Table of calculated volume per atom, effective electron mass and effective hole mass for crystals of space group I-4m2

For 10 crystals of space group I-4m2, the volume per atom, effective electron mass and effective hole mass were calculated with r2SCAN using VASP. The results are collected in the following table.

| crystal | volume per atom (Å³) | electron mass (mₑ) | hole mass (mₑ) |
|---|---|---|---|
| Sc2H2C | 17.191 | 1.93 | 0.6 |
| NbAlSiGeO8 | 10.138 | 1.92 | 2.3 |
| Pb5TeSe2S2 | 35.006 | 0.58 | 0.3 |
| Si2C3 | 9.416 | 0.36 | 0.6 |
| Si4Ge5Sn | 22.722 | 0.29 | 0.1 |
| Si5Sn | 22.250 | 0.28 | 0.2 |
| Ga4InP5 | 21.275 | 0.25 | 0.2 |
| Al2CuAsSe2 | 22.015 | 0.21 | 0.4 |
| Zn2CdS3 | 21.366 | 0.18 | 0.4 |
| Ga2CuPS2 | 19.169 | 0.18 | 0.4 |

At the two ends of the range in volume per atom are Si2C3, with 9.416 Å³, and Pb5TeSe2S2, with 35.006 Å³. Across the table, the volume per atom tends to decrease as the effective hole mass increases, though not in every case. The tendency does not hold for Al2CuAsSe2 and Ga4InP5: with 0.4 mₑ the effective hole mass of Al2CuAsSe2 is larger than the 0.2 mₑ of Ga4InP5, while the volume per atom of Al2CuAsSe2, 22.015 Å³, is larger than that of Ga4InP5, 21.275 Å³.